**Ionisation energy, band gap and electron affinity of films with (100) faces that contain antimony**

Here we look at 7 films with (100) faces that contain antimony. Their ionisation energy, band gap and electron affinity, given in the table, come from calculations with PBE carried out in GPAW. Before these calculations, the structures were relaxed with PBEsol, a different method.

\begin{tabular}{lrrrrr}
\hline
crystal & crystal structure & film & ionisation energy (eV) & band gap (eV) & electron affinity (eV) \\
\hline
IrSbTe(100) & Pca2\_1 & 12.8 Å & 4.77 & 0.2 & 4.57 \\
AlIn4Sb5(100) & Imm2 & 6.9 Å & 4.52 & 0.2 & 4.32 \\
In3SbAsP(100) & Imm2 & 10.9 Å & 4.64 & 0.5 & 4.10 \\
Al2Ga3Sb5(100) & Imm2 & 8.7 Å & 4.49 & 0.7 & 3.81 \\
In3SbP2(100) & I-4m2 & 8.6 Å & 4.59 & 0.8 & 3.81 \\
GaInSb2(100) & Pmn2\_1 & 8.9 Å & 4.77 & 1.0 & 3.77 \\
Al2Ga2SbP2Cl3(100) & – & 10 Å, Sb at the surface & 5.05 & 1.4 & 3.70 \\
\hline
\end{tabular}

If we split the table, the 3 crystals that contain gallium come to a mean band gap of 1.0 eV, and the remaining ones to 0.4 eV. If we order the crystals by band gap, the electron affinity mostly decreases along the list, so a larger band gap tends to come with a smaller electron affinity.